Calculated ionisation energy, minimum direct gap, mean nearest-neighbour distance and electron affinity of single layers that contain sulfur

For 9 single layers that contain sulfur, the ionisation energy, minimum direct gap, mean nearest-neighbour distance and electron affinity given below were calculated with SCAN, using VASP 6.6.1.

```
crystal  ionisation energy (eV)  minimum direct gap (eV)  mean nearest-neighbour distance (Å)  electron affinity (eV)
BeAl2S4                   5.384                     2.49                                2.228                     3.2
ZnAl2S4                   5.294                     2.17                                2.250                     3.3
MgAl2S4                   5.569                     2.87                                2.257                     3.0
CaAl2S4                   5.607                     2.33                                2.289                     3.3
GaS                       6.463                     3.13                                2.331                     3.7
PtS2                      6.655                     2.34                                2.372                     4.5
MoS2                      6.144                     1.80                                2.400                     4.4
ZrHfS4                    6.758                     1.56                                2.538                     5.2
Bi2S3                     6.641                     1.69                                2.781                     5.3
```

The electron affinity is largest for Bi2S3, at 5.3 eV, and smallest for MgAl2S4, at 3.0 eV. Where the electron affinity is larger, the mean nearest-neighbour distance is mostly larger too. BeAl2S4 and MgAl2S4 are one exception. BeAl2S4 has the larger electron affinity of the two, 3.2 eV compared with 3.0 eV, while its mean nearest-neighbour distance, 2.228 Å, is smaller than that of MgAl2S4, 2.257 Å. The 4 crystals that contain aluminium have a mean electron affinity of 3.2 eV, the others a mean of 4.6 eV.